The table below lists the longitudinal speed of sound, density, transverse speed of sound and shear modulus of 13 crystals of space group R3m that contain selenium. I calculate all values with PET-OMAD-S in UPET 0.3.1.

```json
[
  {"crystal": "GePb4TeSe4", "longitudinal speed of sound (km/s)": 3.07, "density (g/cm³)": 8.002, "transverse speed of sound (km/s)": 1.66, "shear modulus (GPa)": 22.1},
  {"crystal": "Zn5Te3Se2", "longitudinal speed of sound (km/s)": 3.92, "density (g/cm³)": 5.598, "transverse speed of sound (km/s)": 2.08, "shear modulus (GPa)": 24.3},
  {"crystal": "Hg5Se4S", "longitudinal speed of sound (km/s)": 2.94, "density (g/cm³)": 7.981, "transverse speed of sound (km/s)": 1.30, "shear modulus (GPa)": 13.6},
  {"crystal": "Mg2ZnCd4Se7", "longitudinal speed of sound (km/s)": 3.77, "density (g/cm³)": 4.954, "transverse speed of sound (km/s)": 1.72, "shear modulus (GPa)": 14.7},
  {"crystal": "Zn4CdSe4S", "longitudinal speed of sound (km/s)": 4.25, "density (g/cm³)": 5.260, "transverse speed of sound (km/s)": 2.19, "shear modulus (GPa)": 25.2},
  {"crystal": "MgPbTeSe", "longitudinal speed of sound (km/s)": 3.48, "density (g/cm³)": 6.769, "transverse speed of sound (km/s)": 1.92, "shear modulus (GPa)": 25.0},
  {"crystal": "LiGaSe2", "longitudinal speed of sound (km/s)": 3.63, "density (g/cm³)": 4.250, "transverse speed of sound (km/s)": 1.90, "shear modulus (GPa)": 15.3},
  {"crystal": "Zn2TeSe", "longitudinal speed of sound (km/s)": 3.95, "density (g/cm³)": 5.565, "transverse speed of sound (km/s)": 2.10, "shear modulus (GPa)": 24.4},
  {"crystal": "MgPb4TeSe4", "longitudinal speed of sound (km/s)": 3.16, "density (g/cm³)": 7.745, "transverse speed of sound (km/s)": 1.71, "shear modulus (GPa)": 22.6},
  {"crystal": "Zn2Hg2Te3Se", "longitudinal speed of sound (km/s)": 3.13, "density (g/cm³)": 6.915, "transverse speed of sound (km/s)": 1.53, "shear modulus (GPa)": 16.3},
  {"crystal": "Cd2Hg3Se2S3", "longitudinal speed of sound (km/s)": 3.29, "density (g/cm³)": 6.793, "transverse speed of sound (km/s)": 1.44, "shear modulus (GPa)": 14.0},
  {"crystal": "ZnCd3TeSe3", "longitudinal speed of sound (km/s)": 3.59, "density (g/cm³)": 5.681, "transverse speed of sound (km/s)": 1.74, "shear modulus (GPa)": 17.1},
  {"crystal": "CdSnSe2", "longitudinal speed of sound (km/s)": 3.16, "density (g/cm³)": 5.682, "transverse speed of sound (km/s)": 1.49, "shear modulus (GPa)": 12.7}
]
```

The transverse speed of sound and the longitudinal speed of sound mostly go together. A higher transverse speed of sound usually comes with a higher longitudinal speed of sound. Against this tendency, GePb4TeSe4 has a higher transverse speed of sound than Cd2Hg3Se2S3 (1.66 km/s against 1.44 km/s) and yet a lower longitudinal speed of sound (3.07 km/s against 3.29 km/s). The transverse speed of sound is highest for Zn4CdSe4S, at 2.19 km/s, and lowest for Hg5Se4S, at 1.30 km/s. The crystals that contain mercury (3 of them) have a mean transverse speed of sound of 1.42 km/s, the others one of 1.85 km/s.